The table below lists the density of states near the Fermi level and mean nearest-neighbour distance of 10 crystals that contain aluminium, calculated with PBE in CP2K.

```
crystal            DOS within 0.2 eV of the Fermi level (states/eV per atom)  mean nearest-neighbour distance (Å)
NbAl (C2/m)                                                              0.7                                 2.82
ZrAlNi (P-62m)                                                           0.5                                 2.59
Zr2AlN (P6_3/mmc)                                                        0.4                                 2.46
Al4CuPt (P4/mmm)                                                         0.4                                 2.55
AlCu (P4/mmm)                                                            0.3                                 2.60
Al4As3 (R-3m)                                                            0.3                                 2.61
La2Al2GaAs (Imm2)                                                        0.2                                 2.75
Al3Pd3PtGe (R3)                                                          0.2                                 2.60
Lu2AlAs3 (P-6m2)                                                         0.2                                 2.80
Al2AsN (P3m1)                                                            0.1                                 2.06
```

For the crystals listed, the mean nearest-neighbour distance and the density of states near the Fermi level appear to be unrelated in any clear way. Although their mean nearest-neighbour distances are close (2.59 Å for ZrAlNi, 2.60 Å for Al3Pd3PtGe), the densities of states near the Fermi level of ZrAlNi and Al3Pd3PtGe differ clearly: 0.5 states/eV per atom against 0.2 states/eV per atom.